Density, formation energy and mean nearest-neighbour distance in a set of crystals that contain niobium

This section reports calculated density, formation energy and mean nearest-neighbour distance for 14 crystals that contain niobium. All values come from LDA calculations carried out in SIESTA 5.4.2.

| crystal | structure | density (g/cm³) | formation energy (eV/atom) | mean nearest-neighbour distance (Å) |
|---|---|---|---|---|
| Li2Nb3TeS6 | Amm2 | 4.479 | -1.358 | 2.4651 |
| Ti3NbSi8 | C222 | 4.660 | -0.681 | 2.5143 |
| KNbO3 | Amm2 | 4.790 | -3.001 | 2.0917 |
| Li2TaNbO6 | P4/mmm | 5.362 | -2.892 | 2.1104 |
| Nb5SiC6 | P31m | 6.338 | -0.243 | 2.0236 |
| Nb2Bi2Te3Se5 | Pm | 6.919 | -0.391 | 2.6682 |
| NbVCO | R3m | 7.102 | -1.445 | 2.0774 |
| NbBiTe3Se | Pmn2_1 | 7.261 | -0.259 | 2.7494 |
| Zr2NbGe6 | C222 | 7.809 | -0.557 | 2.6968 |
| Nb4C3N | Pm-3m | 8.126 | -0.900 | 2.2084 |
| Ta2Nb3P5 | R-3m | 8.476 | -0.653 | 2.4912 |
| NbWTe4 | Pmn2_1 | 8.730 | -0.238 | 2.7572 |
| NbNiPt | Imm2 | 13.805 | -0.530 | 2.6524 |
| NbW | CsCl type | 14.167 | -0.057 | 2.7619 |

The largest mean nearest-neighbour distance in the table belongs to NbW (2.7619 Å). The smallest mean nearest-neighbour distance belongs to Nb5SiC6 (2.0236 Å). The mean nearest-neighbour distance and the formation energy broadly rise together: entries whose mean nearest-neighbour distance is larger mostly have a formation energy that is higher too. One departure from the trend involves Ti3NbSi8 and Nb5SiC6. The mean nearest-neighbour distance is 2.5143 Å for Ti3NbSi8 and 2.0236 Å for Nb5SiC6, whereas the formation energy is -0.681 eV/atom and -0.243 eV/atom respectively, so the formation energy of Ti3NbSi8 is lower despite its larger mean nearest-neighbour distance. Comparing KNbO3 with NbVCO shows that similar mean nearest-neighbour distances (2.0917 Å, 2.0774 Å) can coexist with quite different formation energies (-3.001 eV/atom, -1.445 eV/atom).